I ran PET-OMat-S calculations in UPET for 9 crystals of three elements, and the table gives the resulting density and mean nearest-neighbour distance. The mean atomic mass is not a result of the calculations. It follows directly from the formula.

| crystal | structure | mean atomic mass (u) | density (g/cm³) | mean nearest-neighbour distance (Å) |
|---|---|---|---|---|
| NaBiS2 | I4_1/amd | 74.0 | 5.11 | 2.828 |
| Nb3W2Mo | P3m1 | 123.7 | 12.06 | 2.792 |
| Al5InSb6 | C222 | 81.7 | 4.35 | 2.713 |
| Sn2PN | R-3m | 70.6 | 6.54 | 2.570 |
| Hf3IrSi4 | Pm | 105.0 | 10.68 | 2.541 |
| Ga3InO6 | R3 | 42.0 | 6.44 | 1.977 |
| TiVO4 | Imm2 | 27.1 | 3.86 | 1.914 |
| Ca3V2O8 | C2/m | 26.9 | 3.26 | 1.868 |
| HfV2H4 | I4_1/a | 40.6 | 8.24 | 1.833 |

As a rule, though not without exceptions, a higher mean atomic mass goes together with a higher density in this table. Compare Al5InSb6 with HfV2H4. The mean atomic mass is 81.7 u for Al5InSb6 and 40.6 u for HfV2H4, so it is higher for Al5InSb6, yet the density of Al5InSb6, 4.35 g/cm³, is lower than the 8.24 g/cm³ of HfV2H4. The lower density of Al5InSb6 follows entirely from the space its atoms occupy. Its volume per atom is 31.184 Å³, against 8.191 Å³ for HfV2H4, and this more than compensates for the higher mean atomic mass, density being mean atomic mass divided by volume per atom. For the 3 crystals that contain oxygen, the density averages 4.52 g/cm³. The remaining crystals average 7.83 g/cm³. Ca3V2O8 shows the lowest density (3.26 g/cm³), and Nb3W2Mo the highest (12.06 g/cm³).